Calculated mean nearest-neighbour distance and density of crystals that contain titanium

The mean nearest-neighbour distance and density of 12 crystals that contain titanium were computed at the PET-OMat-S level with UPET. The table below gives the results. The mean atomic masses were derived from the formulas alone.

| crystal | structure | mean nearest-neighbour distance (Å) | density (g/cm³) | mean atomic mass (u) |
|---|---|---|---|---|
| HfTiNi2O6 | R3 | 1.98 | 6.68 | 44 |
| Zr2HfTiO8 | P2/m | 2.05 | 6.00 | 45 |
| ZrTiPb2O6 | R3m | 2.07 | 7.77 | 65 |
| TiWC2 | P-6m2 | 2.08 | 8.80 | 64 |
| Ti3Nb2N5 | Immm | 2.13 | 6.50 | 40 |
| TiTa2C3 | I4/mmm | 2.18 | 11.29 | 74 |
| Ti2SiGe | P2_1/m | 2.53 | 5.24 | 49 |
| HfTiSi2 | Pmn2_1 | 2.53 | 7.30 | 71 |
| TiAl4Cu | P4/nmm | 2.59 | 3.33 | 37 |
| Ti2W2Si3Ge | Pmm2 | 2.62 | 8.60 | 78 |
| TiMo4 | R-3m | 2.67 | 8.80 | 86 |
| HfTiSiGe | Pmmm | 2.69 | 7.98 | 82 |

- Crystals with a higher density mostly had a higher mean atomic mass as well.
- TiWC2 and HfTiSiGe went against this tendency. TiWC2 had the higher density (8.80 g/cm³ against 7.98 g/cm³), yet its mean atomic mass (64 u) was lower than that of HfTiSiGe (82 u).
- Despite heavier atoms, HfTiSiGe fell below TiWC2 in density. The larger volume per atom of HfTiSiGe, 17.02 Å³ against 12.06 Å³, explained this, as density is the mean atomic mass over the volume per atom.
- TiTa2C3 had the highest density, at 11.29 g/cm³, and TiAl4Cu the lowest, at 3.33 g/cm³.